For 8 crystals of space group P4mm we compute the bulk modulus and elastic constant C13 with PET-MAD-S 1.6, using UPET, and collect the results in the table below.

| crystal | bulk modulus (GPa) | C13 (GPa) |
|---|---|---|
| Rb2Na2PBr | 16.8 | 12.12 |
| K2Na2PBr | 16.5 | 12.55 |
| Na2Ag2TeSe | 34.7 | 25.74 |
| HfTi2NbN4 | 233.5 | 101.80 |
| YPd3Ge | 115.9 | 101.30 |
| TiAlIrRu | 198.8 | 99.66 |
| Cs2Na2PBr | 15.0 | 9.96 |
| Cu4SbAs | 105.0 | 88.35 |

On the whole, the elastic constant C13 grows with the bulk modulus, although the trend admits exceptions. One exception concerns Rb2Na2PBr and K2Na2PBr: Rb2Na2PBr has the higher bulk modulus, 16.8 GPa compared with 16.5 GPa, but its elastic constant C13, 12.12 GPa, is lower than the 12.55 GPa of K2Na2PBr. The mean elastic constant C13 is 15.09 GPa among the 4 crystals that contain sodium and 97.78 GPa among the others.

These calculations leave open whether each of the crystals can actually be made, and some are known only on paper.